This table summarises the density and volume per atom of 8 crystals that contain arsenic. The values are not measured but were calculated with MACE-MPA-0+D3(BJ) in MACE 0.3.16.

```
crystal       structure  density (g/cm³)  volume per atom (Å³)
Ga3AsP2          Cmc2_1             4.52                21.182
Ga5As2P3          I-4m2             4.62                21.258
AlGa2As3          I-4m2             4.74                22.825
Al6GaInAs8           P1             4.19                23.401
Zr4As4C          I4/mmm             4.91                25.444
AlIn3As2P2         Amm2             4.73                25.591
SiPbAs2             R3m             5.87                27.226
Al3In3Sb4As2         Cm             5.00                29.389
```

Al3In3Sb4As2 stands at the upper end of the range, with a volume per atom of 29.389 Å³, and Ga3AsP2 at the lower end, with 21.182 Å³. A larger volume per atom is, for the most part, accompanied by a higher density. Al6GaInAs8 departs from this trend. Its volume per atom is larger than that of Ga5As2P3 (23.401 Å³ against 21.258 Å³), yet its density is lower (4.19 g/cm³ against 4.62 g/cm³). Density is obtained as the mean atomic mass over the volume per atom. When these are expressed in u and Å³ respectively, a factor of 1.6605 converts the quotient to g/cm³. Separating out the 4 crystals that contain gallium gives a mean volume per atom of 22.166 Å³ for this group and 26.913 Å³ for the others.